This table covers 17 crystals of two elements. Its columns give the maximum atomic spin moments. The numbers come from RPBE calculations run in SIESTA. The structures used here were not relaxed with the same method. They were relaxed beforehand with PBEsol. The average atomic mass is given for reference. It follows from the formula of each crystal.

```
crystal           mean atomic mass (u)  max. spin moment of an atom (μB)
Mn2Sb (P4/nmm)                   77.21                             3.055
VO2 (P4_2/mnm)                   27.65                             1.032
FeCo (Imma)                      57.39                             2.518
FeCo (Fd-3m)                     57.39                             2.442
Co3Pd2 (R-3m)                    77.93                             1.886
FeCo (R-3m)                      57.39                             2.489
Mn5S8 (C2/m)                     40.86                             2.333
FeNi (Fd-3m)                     57.27                             2.605
Mn2Sn (P6_3/mmc)                 76.20                             3.125
FePt3 (P4/mmm)                  160.27                             3.366
VCo2 (CdI2 type)                 56.27                             0.957
MnSe (NiAs type)                 66.95                             3.964
VSe (Cmcm)                       64.96                             2.217
MnZn3 (P6_3/mmc)                 62.77                             3.147
FeNi (Imma)                      57.27                             2.709
Mn3Sn (P6_3/mmc)                 70.88                             1.758
Ni4Pt (C2/m)                     85.97                             0.679
```

The mean atomic mass does not rise or fall in any clear way with the maximum atomic spin moment. For these crystals, the two seem unrelated. Take the 3 crystals that contain vanadium. Their maximum atomic spin moment averages 1.402 μB. The other crystals average 2.577 μB.